## Gap between filled and empty levels and change in volume per atom across point defects in crystals that contain oxygen

Using the unnamed code at the r2SCAN level, we have calculated the gap between filled and empty levels and change in volume per atom of 10 point defects in crystals that contain oxygen, and the table below sets them side by side.

```
crystal,crystal structure,defect,gap between filled and empty levels (eV),change in volume (%)
Sc2GaInO6,R3,"Zn-doped, cell of 40 atoms",0.00,0.630
SrTiO3,cubic perovskite,"H-doped, cell of 40 atoms",0.00,0.179
Sc2O3,C2/m,"F-doped, cell of 30 atoms",0.00,0.422
Mg3ZnO4,Cmmm,"Bi-doped, cell of 48 atoms",0.00,5.160
ZrO2,P2_1/c,25% Ru,0.21,-1.940
BaSnP2O8,C2/m,12.5% Si,0.47,0.717
LiTaO3,R3c,"Zn-doped, cell of 40 atoms",0.50,0.604
BiVO4,I4_1/a,6.25% Cl,0.97,7.946
Ba3SrMo4O16,P1,"N-doped, cell of 48 atoms",1.19,0.353
Sc6TeO12,R-3,"In-doped, cell of 38 atoms",4.12,0.763
```

For these crystals, knowing the change in volume per atom tells us little about the gap between filled and empty levels, since the two are not clearly related here.